### Computed values of change in volume per atom, maximum gap near the Fermi level and distance to the site's neighbours for oxygen-doped crystals

Listed here are 11 oxygen-doped crystals together with their change in volume per atom, maximum gap near the Fermi level and distance to the site's neighbours, each calculated with r2SCAN in the unnamed plane-wave code.

```
crystal     crystal structure                                                              defect  change in volume (%)  max. gap near the Fermi level (eV)  mean distance to neighbours (Å)
CaF2                 fluorite                                           O-doped, cell of 48 atoms                  0.31                               6.333                            2.382
Al5GaN6                  P3m1                                           O-doped, cell of 48 atoms                  0.83                               3.458                            1.949
Al2Ga3InN6                 Cm                                           O-doped, cell of 36 atoms                  0.85                               2.016                            1.994
GaN                     I-4m2  O-doped, −2.4% biaxial strain in the (001) plane, cell of 32 atoms                  0.86                               1.967                            2.003
Al2InN3                    Cm                                           O-doped, cell of 36 atoms                  0.31                               1.886                            2.011
Sc2GaIn2N5                R3m                                           O-doped, cell of 40 atoms                 -0.01                               1.452                            2.314
Sc4AlN5                  I4/m                                           O-doped, cell of 30 atoms                 -0.28                               0.810                            2.269
Sc7AlN8                  C2/m                                           O-doped, cell of 32 atoms                 -0.30                               0.624                            2.269
AlGa3In2N6               P3m1                                           O-doped, cell of 36 atoms                  0.71                               0.611                            2.056
Ga5InN6                  P3m1                                           O-doped, cell of 36 atoms                  1.02                               0.510                            2.047
Cu2ZnSnS4                 I-4                                           O-doped, cell of 32 atoms                 -1.49                               0.409                            2.300
```

In most cases, a crystal with a larger distance to the site's neighbours has a smaller change in volume per atom. The tendency does not hold for O-doped CaF2 and O-doped Sc7AlN8. Although the distance to the site's neighbours of O-doped CaF2 is larger (2.382 Å, compared with 2.269 Å), its change in volume per atom of 0.31 % is larger than the -0.30 % of O-doped Sc7AlN8.